**Computed band gap, ionisation energy and electron affinity of films with (11-20) faces**

The table below lists the band gap, ionisation energy and electron affinity of 8 films with (11-20) faces. I calculated all values with r2SCAN in the unnamed code.

| crystal | crystal structure | film | band gap (eV) | ionisation energy (eV) | electron affinity (eV) |
|---|---|---|---|---|---|
| LiTaO3(11-20) | R3c | 5.1 Å | 4.440 | 6.59 | 2.15 |
| InN(11-20) | wurtzite | 7.2 Å | 0.694 | 5.45 | 4.75 |
| CdCN2(11-20) | R-3m | 12.3 Å | 2.535 | 5.08 | 2.54 |
| AlGa2InSb4(11-20) | R3m | 6.6 Å | 0.307 | 4.90 | 4.60 |
| ScInSe2(11-20) | R3m | 9.6 Å | 1.077 | 4.82 | 3.74 |
| Si3Ge(11-20) | R3m | 9.7 Å, H-capped | 1.253 | 4.73 | 3.48 |
| InCuO2(11-20) | R-3m | 9.9 Å | 0.482 | 4.50 | 4.02 |
| CaCu2S2(11-20) | P-3m1 | 7.7 Å | 1.574 | 3.99 | 2.42 |

A larger band gap usually goes with a smaller electron affinity here. Compare InN(11-20) with AlGa2InSb4(11-20). Although InN(11-20) has the larger band gap, 0.694 eV against 0.307 eV, its electron affinity of 4.75 eV is larger than that of AlGa2InSb4(11-20), 4.60 eV. The band gap ranges from 0.307 eV for AlGa2InSb4(11-20) to 4.440 eV for LiTaO3(11-20).